Crystals of four elements, mean nearest-neighbour distance, density and maximum zone-centre phonon frequency without LO shift

Listed below are the mean nearest-neighbour distance, density and maximum zone-centre phonon frequency without LO shift of 14 crystals of four elements, as calculated with PET-OMat-S in UPET. Keep in mind that the mean atomic mass comes from the chemical formula, not from the calculations.

```
crystal               mean atomic mass (u)  mean nearest-neighbour distance (Å)  density (g/cm³)  max. phonon at Γ, no LO shift (cm⁻¹)
Al3SbAsP (P3m1)                         51                                 2.47             3.46                                 407.6
Mg3Zn2Cd3S8 (C2/m)                      50                                 2.61             4.42                                 315.0
Cu2ZnSnS4 (I-4)                         55                                 2.34             4.48                                 322.2
Zr2TiVSi4 (Pmm2)                        49                                 2.60             5.06                                 379.7
V2FeAuO7 (C2)                           42                                 1.80             5.20                                 859.9
Sn4Te2SeS (P2/m)                       105                                 3.03             5.92                                 141.9
K2TaSbO6 (P4/mmm)                       48                                 2.18             6.07                                 766.7
Sc2SnPbO6 (P4/mmm)                      51                                 2.20             6.17                                 655.4
InAuTeS (I2_12_12_1)                   118                                 2.60             6.67                                 253.1
Cd2GeSnO6 (R3)                          51                                 2.02             7.15                                 666.5
Ta2NbSiO8 (P-4m2)                       51                                 1.99             7.92                                 672.3
Mn2GaAg4Si (R-3m)                       80                                 2.76             8.09                                 186.2
Zr2HfCN2 (C2/m)                         67                                 2.28             9.02                                 610.3
ZrHf3Si3Ge (Pm)                         98                                 2.60             9.25                                 382.4
```

In most cases, the crystal with the larger mean nearest-neighbour distance has the lower maximum zone-centre phonon frequency without LO shift. An exception: ZrHf3Si3Ge has a mean nearest-neighbour distance of 2.60 Å and Cu2ZnSnS4 one of 2.34 Å, so the mean nearest-neighbour distance of ZrHf3Si3Ge is larger. Even so, the maximum zone-centre phonon frequency without LO shift of ZrHf3Si3Ge (382.4 cm⁻¹) is higher than that of Cu2ZnSnS4 (322.2 cm⁻¹). Looking at the maximum zone-centre phonon frequency without LO shift column, the values range from 141.9 cm⁻¹ for Sn4Te2SeS up to 859.9 cm⁻¹ for V2FeAuO7. The 5 crystals that contain oxygen have a mean maximum zone-centre phonon frequency without LO shift of 724.2 cm⁻¹, while the others average 333.2 cm⁻¹.

Keep in mind that calculations like these don't show whether all of these crystals can actually be made. Some of them exist only on paper.